### Calculated density and volume per atom for crystals that contain copper

The following table gives density and volume per atom for 20 crystals that contain copper, as calculated by UPET at the PET-OMAD-S level. The mean atomic mass listed for each crystal follows directly from its formula.

```
crystal,density (g/cm³),volume per atom (Å³),mean atomic mass (u)
CuAuIBr (Pmm2),7.15,27.1,117
Ga2CuAgSe4 (I-4),5.69,22.9,78
CoCuTe4 (P2_1/c),8.10,21.6,105
CuAu2Sn3 (Cmc2_1),10.67,21.1,136
Ga2CuPSe2 (I-4m2),5.17,21.0,65
In7Cu2Ag2Au (P2),9.31,20.0,112
ZrCuPb (P6_3/mmc),10.52,19.1,121
La2Al4Cu3Ag3 (Amm2),6.90,18.0,75
Cu3PS4 (Pc),4.19,17.3,44
SrZn2Cu3 (P6/mmm),6.96,16.3,68
Al3Cu (P6_3/mmc),3.86,15.5,36
ZnCuAg (Imma),8.68,15.1,79
TiGa5Cu2 (I4/mmm),7.68,14.1,65
LiCuS (P4_2/mmc),4.10,13.9,34
CoCuSi4 (R-3m),4.87,13.3,39
Li2CuP (P6_3/mmc),3.43,13.1,27
Ca2CuO3 (Immm),4.34,12.2,32
Cu3Ru (P4/mmm),10.11,12.0,73
KCu2BN2 (I4/mmm),4.90,11.6,34
Ga2CuSiN4 (P-6m2),5.78,10.3,36
```

Volume per atom: maximum 27.1 Å³ for CuAuIBr, minimum 10.3 Å³ for Ga2CuSiN4. Volume per atom and mean atomic mass tend to rise together across the table. Al3Cu and Cu3Ru do not follow this tendency. The volume per atom of Al3Cu is larger (15.5 Å³ vs. 12.0 Å³), yet its mean atomic mass is lower than that of Cu3Ru (36 u vs. 73 u).